Calculated density and mean nearest-neighbour distance for 11 crystals of space group Fmmm are tabulated here. Method: CHGNet 0.3.0, program: the chgnet package. The atomic mass column is taken from the formula and was not calculated.

```
crystal      density (g/cm³)  mean atomic mass (u)  mean nearest-neighbour distance (Å)
TaW2                  18.098                182.88                               2.7436
WMo2                  12.958                125.25                               2.7415
W3Mo4                 13.812                133.62                               2.7409
Nb2Mo5                 9.559                 95.08                               2.7380
TiW2                  14.182                138.52                               2.7300
W3Mo2Si10              8.310                 68.28                               2.6253
HfCoW                 14.911                140.42                               2.5757
NbW2Si6                8.246                 69.90                               2.5638
Co                     8.908                 58.93                               2.4349
Mn                     8.333                 54.94                               2.4222
Cd3Br2Cl2F2            3.705                 67.33                               2.4036
```

The mean nearest-neighbour distance ranges from 2.4036 Å for Cd3Br2Cl2F2 to 2.7436 Å for TaW2. The mean nearest-neighbour distance and the mean atomic mass tend to rise together, with some exceptions. The comparison between WMo2 and HfCoW breaks the pattern. The mean nearest-neighbour distance is 2.7415 Å for WMo2 and 2.5757 Å for HfCoW, but the mean atomic mass of WMo2, 125.25 u, is lower than the 140.42 u found for HfCoW. With almost equal mean nearest-neighbour distance, 2.7436 Å for TaW2 and 2.7415 Å for WMo2, the two still differ clearly in mean atomic mass, at 182.88 u and 125.25 u.